# Table of volume per atom and density for crystals of space group P4/mmm that contain selenium

This section reports the volume per atom and density of 10 crystals of space group P4/mmm that contain selenium. The values were calculated with the unnamed code, using PBE. The mean atomic mass listed for each crystal is fixed by its formula rather than computed. PBE usually gives volumes slightly larger than measured, and therefore densities slightly too low.

| crystal | volume per atom (Å³) | mean atomic mass (u) | density (g/cm³) |
|---|---|---|---|
| Pb4TeSe3 | 31.58 | 149.2 | 7.843 |
| In2SbSe3 | 47.64 | 98.1 | 3.418 |
| SbSe2 | 27.34 | 93.2 | 5.663 |
| Ga2SeS3 | 28.11 | 52.4 | 3.098 |
| TiMoSe4 | 23.66 | 76.6 | 5.377 |
| Bi2Se3 | 37.26 | 131.0 | 5.837 |
| HfPdSe2 | 20.53 | 110.7 | 8.955 |
| Zn2SeS | 19.23 | 60.4 | 5.220 |
| Cd3SeS2 | 23.85 | 80.1 | 5.574 |
| SiSeF2 | 15.15 | 36.3 | 3.975 |

Of the crystals listed, HfPdSe2 has the highest density, 8.955 g/cm³, and Ga2SeS3 has the lowest density, 3.098 g/cm³. In general, the mean atomic mass is higher where the density is higher. Compare TiMoSe4 and In2SbSe3: the density is higher for TiMoSe4 (5.377 g/cm³ against 3.418 g/cm³), whereas the mean atomic mass of TiMoSe4 is lower (76.6 u against 98.1 u). This does not follow the tendency. Heavier atoms are found in In2SbSe3 than in TiMoSe4, yet In2SbSe3 has the lower density. The cause is the volume per atom, which is 47.64 Å³ for In2SbSe3 and 23.66 Å³ for TiMoSe4.